For 12 crystals of two elements, we calculated the Fermi velocity and density of states near the Fermi level with PBEsol, using GPAW 26.7.0. The results are collected in the table below. The mean atomic mass in the table is not a result of the calculations but follows directly from the formula.

| crystal | structure | mean Fermi velocity (×10⁵ m/s) | DOS within 0.2 eV of the Fermi level (states/eV per atom) | mean atomic mass (u) |
|---|---|---|---|---|
| KC | zinc blende | 0.9 | 3.417 | 25.6 |
| Ag3W | Cu3Au type | 1.7 | 2.112 | 126.9 |
| CdCo | WC type | 2.4 | 1.263 | 85.7 |
| TiGe | CsCl type | 2.6 | 1.561 | 60.2 |
| Ti3Mo | Fm-3m | 3.0 | 2.087 | 59.9 |
| CoAg | NiAs type | 3.2 | 1.108 | 83.4 |
| MnAs | P6_3/mmc | 3.4 | 0.963 | 64.9 |
| TiSi | rock salt | 3.5 | 0.302 | 38.0 |
| ZrTa | R-3m | 5.1 | 1.388 | 136.1 |
| SnPb | P2/c | 9.5 | 0.580 | 163.0 |
| CdAu | NiAs type | 11.1 | 0.271 | 154.7 |
| Ga2Cu | antifluorite | 12.5 | 0.307 | 67.7 |

Of all entries, KC shows the highest density of states near the Fermi level and CdAu the lowest, at 3.417 states/eV per atom and 0.271 states/eV per atom respectively. In general, the density of states near the Fermi level is lower where the Fermi velocity is higher, with some exceptions. An example that departs from the trend is Ti3Mo. Its Fermi velocity of 3.0 ×10⁵ m/s lies above the 2.4 ×10⁵ m/s of CdCo, yet its density of states near the Fermi level is higher: 2.087 states/eV per atom against 1.263 states/eV per atom.